## Properties of crystals of space group P-4m2: elastic constant C11 and elastic constant C12

The following entries cover 13 crystals of space group P-4m2. Their elastic constant C11 and elastic constant C12 are calculated values, obtained with PET-OMat-S+D3(BJ) in UPET.

| crystal | C11 (GPa) | C12 (GPa) |
|---|---|---|
| HgICl | 34.2 | 9.52 |
| AlInBi2 | 66.5 | 19.68 |
| AlGaIn2Sb4 | 78.4 | 20.93 |
| Hg2SeS | 80.2 | 30.00 |
| Cd2SeS | 80.3 | 32.95 |
| AlInAs2 | 113.3 | 27.73 |
| GaIn5P6 | 118.5 | 29.49 |
| Zn2SeS | 120.5 | 31.87 |
| AlInP2 | 134.8 | 35.40 |
| Al4AsP3 | 152.7 | 35.01 |
| YInN2 | 181.4 | 68.92 |
| YGaN2 | 227.5 | 58.50 |
| HfSiC2 | 319.1 | 59.06 |

The elastic constant C11 ranges from 34.2 GPa for HgICl to 319.1 GPa for HfSiC2. A higher elastic constant C11 generally goes with a higher elastic constant C12 in this table, with some exceptions. Compared with Hg2SeS, AlInAs2 has the higher elastic constant C11 (113.3 GPa against 80.2 GPa) and yet the lower elastic constant C12 (27.73 GPa against 30.00 GPa). The elastic constant C11 decreases steadily along the series Zn2SeS 120.5 GPa, Cd2SeS 80.3 GPa, Hg2SeS 80.2 GPa, in which one element is replaced by the next below it in its group.